Results for crystals with the cubic perovskite structure: calculated effective electron mass and band gap

The 6 crystals with the cubic perovskite structure considered here were each calculated with PW91, using FLEUR, and their effective electron mass and band gap are collected in the table. All structures were first relaxed using r2SCAN, and the present calculations were performed on these relaxed structures.

\begin{tabular}{lrr}
\hline
crystal & electron mass (mₑ) & band gap (eV) \\
\hline
CaZrO3 & 0.521 & 3.342 \\
BaZrO3 & 0.505 & 3.217 \\
SrZrO3 & 0.504 & 3.360 \\
PbZrO3 & 0.277 & 2.390 \\
MgZrO3 & 0.250 & 0.804 \\
CsPbBr3 & 0.213 & 1.675 \\
\hline
\end{tabular}

On the whole, a larger effective electron mass is accompanied by a larger band gap. One departure from the trend concerns CaZrO3 and SrZrO3. With 0.521 mₑ against 0.504 mₑ, CaZrO3 has the larger effective electron mass, but its band gap (3.342 eV) is smaller than that of SrZrO3 (3.360 eV). Along the series MgZrO3 0.250 mₑ, CaZrO3 0.521 mₑ, SrZrO3 0.504 mₑ, BaZrO3 0.505 mₑ, in which one element moves down a group of the periodic table, the effective electron mass does not change in one direction throughout. The effective electron mass ranges from 0.213 mₑ for CsPbBr3 to 0.521 mₑ for CaZrO3.